The volume per atom and density of crystals that contain barium as calculated

This table holds calculated volume per atom and density for 10 crystals that contain barium. I ran the calculations in SevenNet 0.13.0 at the SevenNet-0+D3(BJ) level. The mean atomic mass in the table is not a calculated result. It follows from the formula.

| crystal | structure | mean atomic mass (u) | volume per atom (Å³) | density (g/cm³) |
|---|---|---|---|---|
| Ba2S3 | I4_1md | 74.2 | 28.5 | 4.3 |
| BaSrF4 | Imma | 50.2 | 18.5 | 4.5 |
| BaBr2 | Pnma | 99.0 | 34.1 | 4.8 |
| BaSr2MgGe2O8 | P-3m1 | 43.6 | 14.1 | 5.1 |
| BaSr2MgSn2O8 | P-3m1 | 50.2 | 15.5 | 5.4 |
| BaSrZr2O6 | P4/mmm | 50.3 | 14.9 | 5.6 |
| BaSrCuO3 | Imm2 | 56.1 | 15.9 | 5.9 |
| Ba3ZrTi2O9 | P-3m1 | 49.5 | 13.6 | 6.1 |
| BaZrO3 | cubic perovskite | 55.3 | 15.2 | 6.1 |
| BaSrHf2O6 | P4/mmm | 67.8 | 14.3 | 7.9 |

I find that a higher density usually goes with a smaller volume per atom here. I note BaSrCuO3 and BaSr2MgGe2O8 as one departure from the rule. The density of BaSrCuO3 (5.9 g/cm³) is higher than that of BaSr2MgGe2O8 (5.1 g/cm³), and still its volume per atom, 15.9 Å³, is larger than 14.1 Å³. I find BaSrCuO3 to be denser than BaSr2MgGe2O8 despite its larger volume per atom. Its atoms are heavier on average (56.1 u against 43.6 u), and that accounts for the difference.

Not all of the crystals here are known to be makeable, and calculations of this kind do not decide it. Some exist only on paper.